### Point defects in crystals that contain barium: maximum shift of a host atom and defect formation energy

We start from a table of 12 point defects in crystals that contain barium. The columns give the maximum shift of a host atom and defect formation energy, which were obtained from PBEsol calculations run in the unnamed code.

| crystal | crystal structure | defect | max. shift of a host atom (Å) | defect formation energy (eV) |
|---|---|---|---|---|
| BaAgBi | P6_3/mmc | Ba vacancy, cell of 23 atoms | 0.1 | 3.903 |
| BaZnGaPt | R3m | Ba vacancy, cell of 31 atoms | 0.6 | 2.317 |
| BaSrRu2O6 | Amm2 | Ru interstitial, cell of 31 atoms | 0.5 | 2.778 |
| BaIr2O6 | P-31m | O vacancy, cell of 26 atoms | 0.2 | 2.848 |
| Ba3Ti2SnO9 | Cmm2 | O vacancy (next to 1 Sn and 1 Ti), cell of 29 atoms | 0.3 | 4.069 |
| BaCuAs | P6_3/mmc | Cu vacancy, cell of 23 atoms | 0.1 | 0.507 |
| BaTiO3 | P4mm | O vacancy (next to 1 Ti), cell of 29 atoms | 0.3 | 5.194 |
| Ba3AlAs3 | Cmce | As vacancy (next to 2 Al), cell of 27 atoms | 0.5 | 2.833 |
| Ba3SrMo4O16 | P1 | O vacancy (site 16 of 16), cell of 23 atoms | 0.2 | 5.208 |
| Ba2ZrHfO6 | P4/mmm | F interstitial, cell of 31 atoms | 0.8 | -0.189 |
| BaSc2Se4O12 | P-1 | Sc interstitial, cell of 39 atoms | 1.1 | -2.659 |
| Ba2ScPbO6 | Fm-3m | Sc-on-Ba antisite, cell of 30 atoms | 1.0 | -2.026 |

The defect formation energy ranges from -2.659 eV for the Sc interstitial in BaSc2Se4O12 up to 5.208 eV for the O vacancy in Ba3SrMo4O16. Here the two properties run against each other: where the maximum shift of a host atom is larger, the defect formation energy is usually lower. An exception appears with the O vacancy in Ba3Ti2SnO9 and the Cu vacancy in BaCuAs. Although the O vacancy in Ba3Ti2SnO9 has the larger maximum shift of a host atom (0.3 Å against 0.1 Å), its defect formation energy of 4.069 eV is higher than the 0.507 eV of the Cu vacancy in BaCuAs.

All defects here are neutral. Their energies refer to atoms exchanged with the pure elements.